Comparing formation energy, Young's modulus and bulk modulus among crystals of space group C2

The table below lists the calculated formation energy, Young's modulus and bulk modulus of 20 crystals of space group C2, obtained with SevenNet-0 in SevenNet 0.13.0.

```
crystal,formation energy (eV/atom),Young's modulus (GPa),bulk modulus (GPa)
Ti2GeO6,-2.5944,37.7,17.5
Si6GeSnO16,-2.5032,51.5,14.4
Si3SnO8,-2.4649,43.5,11.8
Al2BBiO6,-2.3822,97.4,82.5
Si3CO8,-2.3246,93.7,30.1
SiGe2SnO8,-1.8764,42.4,15.8
TaNb3N4,-0.9742,379.4,318.1
ScInN2,-0.8484,216.2,172.7
HfCoNiSi2,-0.7897,125.2,175.2
Si3Ge3N8,-0.5564,292.2,220.2
Al2GaAg3Se6,-0.5529,39.1,47.9
Zn3Cd6HgTe8Se2,-0.4789,28.7,36.3
ZrTaSi2Ge2,-0.4468,138.1,141.8
HfTaSi2Ge2,-0.4190,143.5,146.5
ZnCd6Hg3Te8Se2,-0.4172,28.3,36.2
Al8Cu3Ir,-0.3480,17.5,94.9
Si3Sn3N8,-0.3357,170.4,153.3
Mg2Ge2AsP3,-0.3222,52.0,58.8
Ga2In4As5P,-0.2570,53.8,47.7
In6BiSbAs2P2,-0.1325,36.2,41.0
```

The bulk modulus and the Young's modulus tend to rise together, with a higher bulk modulus generally accompanied by a higher Young's modulus. Not every crystal follows this pattern. Compare Al8Cu3Ir and Si6GeSnO16, whose bulk modulus values are 94.9 GPa and 14.4 GPa, respectively. Although the bulk modulus of Al8Cu3Ir is higher, its Young's modulus (17.5 GPa) is lower than that of Si6GeSnO16 (51.5 GPa). Taken as a group, the 4 crystals that contain nitrogen show a mean Young's modulus of 264.6 GPa. For the remaining crystals the mean is 64.3 GPa. Of all entries, TaNb3N4 shows the highest Young's modulus, 379.4 GPa, and Al8Cu3Ir the lowest, 17.5 GPa.